A comparison of maximum zone-centre phonon frequency without LO shift and lattice parameter a among crystals with the spinel structure

The table below lists the maximum zone-centre phonon frequency without LO shift and lattice parameter a of 11 crystals with the spinel structure, all calculated with PBEsol in VASP.

```json
[
  {"crystal": "CaY2Se4", "max. phonon at Γ, no LO shift (cm⁻¹)": 221.63, "a (Å)": 11.8675},
  {"crystal": "La2CdS4", "max. phonon at Γ, no LO shift (cm⁻¹)": 300.09, "a (Å)": 11.6115},
  {"crystal": "CaAl2S4", "max. phonon at Γ, no LO shift (cm⁻¹)": 397.45, "a (Å)": 10.5036},
  {"crystal": "Ga2CdS4", "max. phonon at Γ, no LO shift (cm⁻¹)": 391.34, "a (Å)": 10.3650},
  {"crystal": "SiSn2O4", "max. phonon at Γ, no LO shift (cm⁻¹)": 780.16, "a (Å)": 9.1611},
  {"crystal": "ZnIn2O4", "max. phonon at Γ, no LO shift (cm⁻¹)": 574.74, "a (Å)": 8.9337},
  {"crystal": "Li2MoO4", "max. phonon at Γ, no LO shift (cm⁻¹)": 891.23, "a (Å)": 8.3955},
  {"crystal": "Mg2TiO4", "max. phonon at Γ, no LO shift (cm⁻¹)": 767.79, "a (Å)": 8.3769},
  {"crystal": "ZnGa2O4", "max. phonon at Γ, no LO shift (cm⁻¹)": 685.48, "a (Å)": 8.3518},
  {"crystal": "Mg2SiO4", "max. phonon at Γ, no LO shift (cm⁻¹)": 810.57, "a (Å)": 8.0770},
  {"crystal": "Ge2SiN4", "max. phonon at Γ, no LO shift (cm⁻¹)": 856.44, "a (Å)": 8.0727}
]
```

The maximum zone-centre phonon frequency without LO shift and the lattice parameter a broadly move in opposite directions. Where the maximum zone-centre phonon frequency without LO shift is higher, the lattice parameter a is usually smaller. Comparing SiSn2O4 with ZnGa2O4 shows a departure from the tendency: SiSn2O4 has the higher maximum zone-centre phonon frequency without LO shift (780.16 cm⁻¹ versus 685.48 cm⁻¹) but the larger lattice parameter a (9.1611 Å versus 8.3518 Å). Another such case concerns Li2MoO4 and Mg2SiO4. Of the two, Li2MoO4 has the higher maximum zone-centre phonon frequency without LO shift, 891.23 cm⁻¹ as opposed to 810.57 cm⁻¹. Even so, its lattice parameter a is larger, with 8.3955 Å for Li2MoO4 and 8.0770 Å for Mg2SiO4. The two ends of the range in maximum zone-centre phonon frequency without LO shift are marked by Li2MoO4, with 891.23 cm⁻¹, and by CaY2Se4, with 221.63 cm⁻¹.